### A table of work function, density of states near the Fermi level and mean nearest-neighbour distance for films with (11-20) faces that contain nitrogen

Below are the work function, density of states near the Fermi level and mean nearest-neighbour distance of 11 films with (11-20) faces that contain nitrogen. They come from r2SCAN calculations in VASP.

| crystal | crystal structure | film | work function (eV) | DOS within 0.2 eV of the Fermi level (states/eV per atom) | mean nearest-neighbour distance (Å) |
|---|---|---|---|---|---|
| ZrTiN2(11-20) | P-6m2 | 4.6 Å | 3.581 | 0.7 | 2.02 |
| HfTaN2(11-20) | P-6m2 | 6.0 Å | 4.111 | 0.4 | 2.09 |
| WN(11-20) | WC type | 8.5 Å | 4.493 | 0.5 | 2.13 |
| WMoN2(11-20) | P-6m2 | 4.3 Å | 4.289 | 0.6 | 2.08 |
| TaNbN2(11-20) | P-6m2 | 7.3 Å | 4.367 | 0.5 | 2.14 |
| Zr2CN(11-20) | R-3m | 4.9 Å | 3.224 | 0.4 | 2.25 |
| MgReN2(11-20) | P6_3/mmc | 7.2 Å | 4.332 | 0.5 | 2.04 |
| Hf2CN(11-20) | R-3m | 8.1 Å | 3.166 | 0.3 | 2.18 |
| ZrHfN2(11-20) | P-6m2 | 7.9 Å | 3.929 | 0.5 | 2.16 |
| TaWN2(11-20) | P-6m2 | 8.7 Å | 4.626 | 0.3 | 2.12 |
| Ti4CN3(11-20) | R-3m | 7.5 Å | 3.231 | 0.4 | 2.03 |

We find no clear link between density of states near the Fermi level and work function in these crystals. The mean work function is 3.207 eV among the 3 crystals that contain carbon and 4.216 eV among the remaining ones. For work function, TaWN2(11-20) stands at the top with 4.626 eV. Hf2CN(11-20) stands at the bottom with 3.166 eV.